This table gives calculated values of net spin moment per atom, Fermi velocity and degree of spin polarisation near the Fermi level for 9 crystals that contain nickel. The calculations were done with r2SCAN in the unnamed code. The mean atomic mass is included for comparison. It follows from the formula rather than from the calculations.

```
crystal     structure  mean atomic mass (u)  net moment per atom (μB)  mean Fermi velocity (×10⁵ m/s)  degree of spin polarisation (%)
NiCl        rock salt                    47                       0.5                            3.03                           100.00
CdNiO2           P3m1                    51                       0.5                            2.11                            94.19
HoNiSb   half-Heusler                   115                       1.3                            0.80                            89.01
FeNiSb   half-Heusler                    79                       1.3                            2.43                            73.36
NiPt2        fluorite                   150                       0.7                            3.31                            38.53
Fe2NiSn         F-43m                    72                       1.4                            5.37                            17.64
FeNi2Ge        P4/mmm                    61                       0.8                            4.03                            11.93
MnAl2Ni        P4/mmm                    42                       0.7                            4.89                             7.88
CoNiGe2        P4/mmm                    66                       0.2                            5.93                             4.91
```

There is a tendency here: the higher the Fermi velocity, the lower the degree of spin polarisation near the Fermi level. It does not hold for every pair. Compare NiCl with HoNiSb. Although NiCl has the higher Fermi velocity of the two (3.03 ×10⁵ m/s and 0.80 ×10⁵ m/s), its degree of spin polarisation near the Fermi level of 100.00 % is higher than the 89.01 % of HoNiSb.